Minimum direct gaps for a set of crystals that contain oxygen

For 9 crystals that contain oxygen I computed the minimum direct gaps with PBE in Quantum ESPRESSO, and the results are collected in the table below. Before these calculations, all structures had been relaxed with PBEsol. The mean atomic mass column comes straight from the chemical formula rather than from the calculations.

```
crystal	mean atomic mass (u)	minimum direct gap (eV)
Sc3PO7 (R3m)	25.3	4.99
LiNbO3 (R-3)	29.6	4.01
Ba2TaAlO6 (Fm-3m)	57.9	3.69
LaTaO4 (Cmc2_1)	64.0	3.52
Ba3SrTaNbO9 (P3m1)	61.2	3.30
Mg2CdO3 (Immm)	34.8	2.58
ZrWO5 (I4mm)	50.7	1.46
WMoO6 (Pmm2)	47.0	0.65
Li5In3O4 (Pm)	36.9	0.62
```

The minimum direct gap does not follow the mean atomic mass in any clear way in this set. The minimum direct gap is largest for Sc3PO7, at 4.99 eV, and smallest for Li5In3O4, at 0.62 eV.